The following table summarises the work function and net spin moment per atom obtained so far for 11 films with (100) faces. Every value comes from a calculation with PBEsol, run in SIESTA. The geometries entering these calculations come from an earlier relaxation with PBE.

\begin{tabular}{lrrrr}
\hline
crystal & crystal structure & film & work function (eV) & net moment per atom (μB) \\
\hline
MnFe6(100) & C2/m & 4.4 Å & 3.92 & 2.51 \\
Fe2Ru(100) & Fmmm & 7.2 Å & 3.74 & 1.86 \\
FeNi3(100) & I4/mmm & 7.1 Å & 4.49 & 1.24 \\
Ni3Pt2(100) & C2/m & 7.5 Å & 5.11 & 0.62 \\
TiVO4(100) & I-4m2 & 5.7 Å & 4.69 & 0.14 \\
BaCoNiAs2(100) & I-4m2 & 6.1 Å & 3.17 & 0.00 \\
NiPt2Mo(100) & – & 9 Å, Ni at the surface & 4.84 & 0.01 \\
VO2(100) & P4\_2/mnm & 4.6 Å & 5.38 & 0.33 \\
FePt2Mo(100) & – & 9 Å, Fe at the surface & 4.73 & 0.76 \\
NbVO4(100) & Imm2 & 6.0 Å & 4.29 & 0.33 \\
MnGaGe(100) & P4/nmm & 9.9 Å & 4.48 & 0.81 \\
\hline
\end{tabular}

The largest net spin moment per atom in the table belongs to MnFe6(100) (2.51 μB), and the smallest to BaCoNiAs2(100) (0.00 μB). No consistent trend links the net spin moment per atom to the work function across these crystals. The 4 crystals that contain iron have a mean net spin moment per atom of 1.59 μB, against 0.32 μB for the remaining ones.